### Summary of shear modulus, bulk modulus and mean nearest-neighbour distance for crystals of two elements

Below are the shear modulus, bulk modulus and mean nearest-neighbour distance of 12 crystals of two elements. All values were calculated with PBEsol in the unnamed code.

```
crystal,shear modulus (GPa),bulk modulus (GPa),mean nearest-neighbour distance (Å)
Ba3Sr (Fm-3m),6.13,9.97,4.185
PtTe2 (CdI2 type),39.49,66.76,2.696
ThCd3 (P6_3/mmc),19.63,78.20,3.079
ThSn3 (Cu3Au type),36.81,78.77,3.314
Al2Au (CdI2 type),45.09,101.77,2.667
NbSi2 (P6_422),149.48,187.65,2.572
Ta2Nb3 (R-3m),52.41,192.53,2.803
TaCu (CsCl type),42.25,206.12,2.669
Ni3Cu (Cu3Au type),91.56,214.52,2.464
Ta2Mo3 (I4/mmm),107.41,254.33,2.730
TiRh7 (Fm-3m),165.19,279.00,2.679
Pt3Ru2 (R-3m),122.12,305.40,2.659
```

Crystals with a larger mean nearest-neighbour distance mostly had a lower shear modulus. TiRh7 and Ni3Cu went against this. TiRh7 had the larger mean nearest-neighbour distance, 2.679 Å against 2.464 Å, but its shear modulus, 165.19 GPa, was higher than the 91.56 GPa of Ni3Cu. At the top of the range in mean nearest-neighbour distance stood Ba3Sr with 4.185 Å, and at the bottom Ni3Cu with 2.464 Å.